What follows is a table of 10 films with (11-20) faces. For each, the density of states near the Fermi level and work function come from calculations with PW91, carried out in SIESTA 5.4.2. These calculations start from structures that had already been relaxed, using PBE rather than the method applied here.

| crystal | crystal structure | film | DOS within 0.2 eV of the Fermi level (states/eV per atom) | work function (eV) |
|---|---|---|---|---|
| NiPd(11-20) | R-3m | 8.1 Å | 1.7 | 4.432 |
| FeCoNi(11-20) | P3m1 | 3.8 Å | 1.3 | 3.967 |
| TiAs(11-20) | P6_3/mmc | 3.7 Å | 0.7 | 4.761 |
| W6Mo(11-20) | R-3 | 17.9 Å | 0.6 | 4.037 |
| Si2Ge3C3(11-20) | P3m1 | 8.2 Å | 0.3 | 4.576 |
| TiNbN2(11-20) | P-6m2 | 5.9 Å | 0.6 | 3.381 |
| SiGe4C3(11-20) | P3m1 | 8.4 Å | 0.3 | 4.489 |
| CuPt(11-20) | WC type | 8.2 Å | 0.8 | 4.734 |
| WMoN2(11-20) | P6_3/mmc | 7.2 Å | 0.6 | 4.243 |
| RuMoN2(11-20) | P6_3/mmc | 5.8 Å | 0.6 | 4.276 |

Of all the crystals in the table, TiAs(11-20) has the largest work function, at 4.761 eV, and TiNbN2(11-20) has the smallest, at 3.381 eV. The work function does not appear to follow the density of states near the Fermi level in any clear way for this set of crystals.